The table below lists the band gap and effective hole mass of 7 crystals that contain tin, calculated with optB88-vdW in VASP 6.6.1. With rVV10, the crystal structures had been relaxed prior to the calculations reported here. The column of mean atomic mass derives from the chemical formula rather than from the calculations.

```
crystal      structure  mean atomic mass (u)  band gap (eV)  hole mass (mₑ)
Ge2Sn2Te3S3       P2_1                 86.17            0.3             0.7
PtSn2Se3S3          Cm                 85.07            0.5             0.4
Sn4TeSeS2           Pm                 93.19            0.6             0.6
Ge2SnPbSe4          Pm                 98.38            0.7             0.4
Ge3SnSe2S2          Pm                 69.83            1.0             0.6
CdSnO2          P4/nmm                 65.78            1.1             0.9
SnO               Cmce                 67.35            1.4             1.0
```

Crystals with a higher mean atomic mass mostly have a smaller effective hole mass. One case against the tendency: Sn4TeSeS2, with a higher mean atomic mass than PtSn2Se3S3 (93.19 u against 85.07 u), has an effective hole mass of 0.6 mₑ, which is larger than the 0.4 mₑ of PtSn2Se3S3. Split by whether they contain selenium, the crystals give mean values of effective hole mass of 0.5 mₑ for the 4 that do and 0.9 mₑ for those that do not. For Ge2Sn2Te3S3 and PtSn2Se3S3, the mean atomic mass is nearly identical (86.17 u, 85.07 u), while the effective hole mass is 0.7 mₑ and 0.4 mₑ respectively.